Elastic constant C13, elastic constant C44 and elastic constant C33: results for crystals of three elements

Calculations with PW91 in SIESTA gave elastic constant C13, elastic constant C44 and elastic constant C33 for 11 crystals of three elements, as tabulated below.

| crystal | structure | C13 (GPa) | C44 (GPa) | C33 (GPa) |
|---|---|---|---|---|
| KBiTe2 | R-3m | 20.2 | 19.4 | 42.9 |
| KMgAs | P4/nmm | 14.6 | 13.8 | 37.6 |
| ZnCd2S3 | I-4m2 | 53.8 | 29.6 | 81.9 |
| ZnCd2Te3 | I-4m2 | 26.8 | 12.6 | 42.3 |
| YGaN2 | P-4m2 | 104.5 | 36.4 | 157.1 |
| AlInO3 | R-3c | 82.8 | 92.0 | 293.1 |
| LuAlIn2 | P4/mmm | 41.5 | 29.7 | 99.1 |
| TaVC2 | P4/mmm | 120.4 | 183.1 | 698.8 |
| LuIn2Si | P4/mmm | 48.7 | 24.5 | 84.5 |
| MgZn2N2 | P-3m1 | 82.3 | 72.0 | 174.5 |
| KMgSb | P4/nmm | 12.6 | 11.4 | 34.4 |

Elastic constant C13 generally follows elastic constant C33: crystals whose elastic constant C33 is higher mostly have a higher elastic constant C13. LuAlIn2 and ZnCd2S3 do not fit this pattern. Elastic constant C33 is higher for LuAlIn2 (99.1 GPa against 81.9 GPa), while its elastic constant C13 is lower (41.5 GPa against 53.8 GPa).